# Calculated maximum shift of a host atom and maximum gap near the Fermi level: hydrogen interstitials

This table covers 7 hydrogen interstitials. For each crystal it gives maximum shift of a host atom and maximum gap near the Fermi level, as calculated with r2SCAN in GPAW.

```
crystal,crystal structure,defect,max. shift of a host atom (Å),max. gap near the Fermi level (eV)
Al3Ga3SbAs5,Cm,"H interstitial, cell of 25 atoms",0.416,0.72
Al2GaAs3,P3m1,"H interstitial, cell of 25 atoms",0.398,1.53
SrCl2,fluorite,"H interstitial, cell of 25 atoms",0.010,3.75
Ta2O5,Pbam,"H interstitial, cell of 29 atoms",0.400,3.52
Al6SbAs4P,C222,"H interstitial, cell of 25 atoms",0.420,1.68
CdAs2,I4_122,"H interstitial, cell of 25 atoms",0.555,0.67
AlF3,ReO3 type,"H interstitial, cell of 33 atoms",0.010,4.74
```

The maximum gap near the Fermi level is largest for the H interstitial in AlF3 (4.74 eV). It is smallest for the H interstitial in CdAs2 (0.67 eV). In most pairs of crystals, the one with the larger maximum gap near the Fermi level has the smaller maximum shift of a host atom. Compare the H interstitial in Ta2O5 with the H interstitial in Al2GaAs3. The maximum gap near the Fermi level of the H interstitial in Ta2O5 is larger: 3.52 eV against 1.53 eV. The maximum shift of a host atom of the H interstitial in Ta2O5 is larger: 0.400 Å against 0.398 Å. Split the table by whether the crystals contain arsenic. The 4 that do have a mean maximum gap near the Fermi level of 1.15 eV. The others have a mean of 4.00 eV.